The maximum atomic spin moment, change in volume per atom and distance to the site's neighbours shown below for 15 point defects in crystals that contain tellurium were calculated with PBE, with every run done in VASP.

```
crystal     crystal structure                                         defect  max. spin moment of an atom (μB)  change in volume (%)  mean distance to neighbours (Å)
EuTe                   I4/mmm  25% Yb, −2% biaxial strain in the (001) plane                             6.609                 −0.64                           3.1961
EuPb3Te4                Pm-3m                                       6.25% Sb                             6.516                 −0.43                           3.1885
Mn2Cd3Te5                 R3m                     As-doped, cell of 30 atoms                             4.295                 −2.38                           2.5402
K2MnTe2                  Ibam                     Bi-doped, cell of 30 atoms                             4.215                  3.65                           3.1650
CrTe                rock salt                     Mn-doped, cell of 32 atoms                             4.207                  0.14                           2.8836
CrFeTe2                  P3m1                                       16.7% In                             3.380                  6.41                           3.5105
Cr5Te8                  P-3m1                                          20% V                             2.983                 −0.95                           2.8130
CrNiTe2                 P-3m1                                       16.7% Sb                             2.940                 −0.94                           2.7059
Fe2TeSe                 P-6m2                     Cl-doped, cell of 32 atoms                             2.444                  0.87                           2.6741
MgZn2HgTe4              P-4m2                      V-doped, cell of 32 atoms                             2.423                  0.50                           2.7043
AlGaAg2Te4                I-4                     Co-doped, cell of 32 atoms                             1.686                 −1.54                           2.5271
Ni3TeO6                    R3                     Li-doped, cell of 40 atoms                             1.523                 −0.70                           2.1693
CsLiTeO4                  I-4                      V-doped, cell of 28 atoms                             0.219                 −0.80                           1.7255
HgWTeO6               P-42_1m                     Bi-doped, cell of 36 atoms                             0.091                  0.00                           2.3206
CoTe2                    Pnnm                     Cu-doped, cell of 24 atoms                             0.001                  1.65                           2.6961
```

Sorting the table by distance to the site's neighbours shows the maximum atomic spin moment mostly increasing along with it. The rule does not hold for every pair. Although Cr5Te8 with 20% V has the larger distance to the site's neighbours (2.8130 Å, compared with 2.5402 Å for As-doped Mn2Cd3Te5), its maximum atomic spin moment of 2.983 μB is smaller than the 4.295 μB of As-doped Mn2Cd3Te5. With almost equal distance to the site's neighbours, 2.7059 Å for CrNiTe2 with 16.7% Sb and 2.6961 Å for Cu-doped CoTe2, the two crystals still differ clearly in maximum atomic spin moment: 2.940 μB and 0.001 μB. The maximum atomic spin moment ranges from 0.001 μB for Cu-doped CoTe2 to 6.609 μB for EuTe with 25% Yb.